Crystals of space group R3m, with computed elastic constant C13, Young's modulus, Debye temperature and density

For 11 crystals of space group R3m, the elastic constant C13, Young's modulus, Debye temperature and density were calculated with PET-OMAD-S, using UPET, and the results are collected in the following table.

<table>
<tr><th>crystal</th><th>C13 (GPa)</th><th>Young's modulus (GPa)</th><th>elastic Debye temperature (K)</th><th>density (g/cm³)</th></tr>
<tr><td>Ga3In2N5</td><td>85.96</td><td>185</td><td>468</td><td>6.498</td></tr>
<tr><td>Ga5AsP2N2</td><td>52.93</td><td>125</td><td>401</td><td>5.061</td></tr>
<tr><td>Cd2Hg3Se2S3</td><td>39.96</td><td>39</td><td>162</td><td>6.793</td></tr>
<tr><td>Ga3InBi3P</td><td>29.52</td><td>47</td><td>173</td><td>6.838</td></tr>
<tr><td>GaBSbP</td><td>37.04</td><td>134</td><td>401</td><td>5.128</td></tr>
<tr><td>Be4CdS5</td><td>43.40</td><td>114</td><td>494</td><td>3.205</td></tr>
<tr><td>CdSnN2</td><td>77.43</td><td>104</td><td>317</td><td>6.852</td></tr>
<tr><td>Ge4Te3Se</td><td>29.87</td><td>63</td><td>228</td><td>6.131</td></tr>
<tr><td>GaAl3As4</td><td>34.23</td><td>92</td><td>348</td><td>4.089</td></tr>
<tr><td>In5As3P2</td><td>31.97</td><td>70</td><td>250</td><td>5.278</td></tr>
<tr><td>GePbTeSe</td><td>28.15</td><td>57</td><td>193</td><td>7.409</td></tr>
</table>

At one end of the range lies Ga3In2N5, whose Young's modulus of 185 GPa is the highest in the table. At the other end lies Cd2Hg3Se2S3, with 39 GPa. Crystals with a higher Young's modulus are generally found to have a higher Debye temperature as well, although the trend is not followed in every case.

The trend does not hold for GaBSbP and Be4CdS5: although GaBSbP has the higher Young's modulus of the two (134 GPa against 114 GPa), its Debye temperature of 401 K is lower than the 494 K of Be4CdS5. The table may be divided into the 3 crystals that contain nitrogen and the others. The mean Young's modulus is 138 GPa in the first group and 77 GPa in the second.